## Results: elastic constant C12, Grüneisen parameter and elastic constant C13 for crystals that contain aluminium

This table holds the elastic constant C12, Grüneisen parameter and elastic constant C13 of 9 crystals that contain aluminium, calculated with PET-OMAD-S in UPET 0.3.1.

\begin{tabular}{lrrrr}
\hline
crystal & structure & C12 (GPa) & Grüneisen parameter at 300 K & C13 (GPa) \\
\hline
Al2CuIr & P4/mmm & 122 & 2.3 & 148.9 \\
Al2NiRh & P4/mmm & 120 & 2.0 & 155.9 \\
AlBiO3 & R3c & 119 & 0.8 & 49.4 \\
Al3Ni2 & P-3m1 & 82 & 1.6 & 64.1 \\
ScAlN2 & P-4m2 & 73 & 0.8 & 138.2 \\
Al3SbP2 & P3m1 & 50 & 0.4 & 38.8 \\
Al3As2P & P3m1 & 48 & 0.5 & 38.6 \\
AlIn3As4 & I-42m & 45 & 0.5 & 44.9 \\
AlGaIn2Sb4 & P-42m & 33 & 0.0 & 34.0 \\
\hline
\end{tabular}

I get the largest Grüneisen parameter for Al2CuIr, at 2.3, and the smallest Grüneisen parameter for AlGaIn2Sb4, at 0.0. Sorting by Grüneisen parameter roughly sorts by elastic constant C13 too, since larger Grüneisen parameters tend to come with higher elastic constants C13. One pair that does not fit is Al2CuIr (Grüneisen parameter 2.3, elastic constant C13 148.9 GPa) and Al2NiRh (Grüneisen parameter 2.0, elastic constant C13 155.9 GPa). The Grüneisen parameter of Al2CuIr is larger, and still its elastic constant C13 is lower.